### Table of mean nearest-neighbour distance and formation energy for crystals of two elements

Below are 9 crystals of two elements with their mean nearest-neighbour distance and formation energy. I computed every value in SIESTA at the WC level.

```
crystal,mean nearest-neighbour distance (Å),formation energy (eV/atom)
Bi4Se3 (R-3m),2.9758,-0.30
Fe2Ni (cubic Laves),2.4142,0.20
TiO2 (P4_2/nmc),1.8959,-3.24
Ag2S (Pn-3m),2.3256,0.09
InAu3 (Fm-3m),2.8748,-0.10
HgS (wurtzite),2.5535,-0.31
GeSe (rock salt),2.8134,-0.29
ZnTe (wurtzite),2.6261,-0.25
SrF2 (fluorite),2.4862,-4.15
```

The formation energy is highest for Fe2Ni, at 0.20 eV/atom, and lowest for SrF2, at -4.15 eV/atom. In this table I see no clear relation between the mean nearest-neighbour distance and the formation energy.